The table brings together 8 crystals of space group Cm and their formation energy, Young's modulus and bulk modulus, every figure the result of a calculation with MACE-MPA-0, run in MACE 0.3.16.

```
crystal       formation energy (eV/atom)  Young's modulus (GPa)  bulk modulus (GPa)
Na3Tl2Ag3Se4                       −0.53                     16                18.0
Mg2ZnCdTe4                         −0.69                     37                35.8
NaZrTiBiO6                         −2.59                     64                56.1
Al4GaIn2As6P                       −0.40                     79                71.0
Ga5InAs2N4                         −0.17                     88                77.5
Ta3NbV2AsP5                        −0.79                    297               196.5
Ta3Al3C5                           −0.17                    269               199.3
Ta5NbC3                            −0.57                    300               286.0
```

Where the bulk modulus is higher, the Young's modulus is usually higher as well. The trend is not without exceptions. The bulk modulus of Ta3Al3C5 is higher than that of Ta3NbV2AsP5, 199.3 GPa compared with 196.5 GPa, but the Young's modulus of Ta3Al3C5 is lower: 269 GPa against 297 GPa.

The Young's modulus spans the range from 16 GPa for Na3Tl2Ag3Se4 to 300 GPa for Ta5NbC3. Averaged over the 3 crystals that contain tantalum, the Young's modulus is 289 GPa. For the others, it is 57 GPa.